**A comparison of band gap, ionisation energy and electron affinity across single layers**

This table summarizes calculated values of band gap, ionisation energy and electron affinity for 6 single layers. Each value comes from r2SCAN+rVV10, as implemented in the unnamed code. The crystal structures entering these calculations had been relaxed with r2SCAN+D3(BJ) in a prior step.

```
crystal,band gap (eV),ionisation energy (eV),electron affinity (eV)
Au2SO4,2.10,5.99,3.9
As2Se3,2.06,5.70,3.6
WMoTe4,1.17,4.98,3.8
Bi4Sb2Te9,1.01,5.34,4.3
VMoO5,0.78,6.28,5.5
Hf3SnSe2S6,0.32,6.58,6.3
```

Crystals with a larger electron affinity tend to have a higher ionisation energy as well. Among the departures from this tendency is WMoTe4. Its electron affinity of 3.8 eV exceeds the 3.6 eV of As2Se3, whereas its ionisation energy (4.98 eV) is lower than the 5.70 eV found for As2Se3.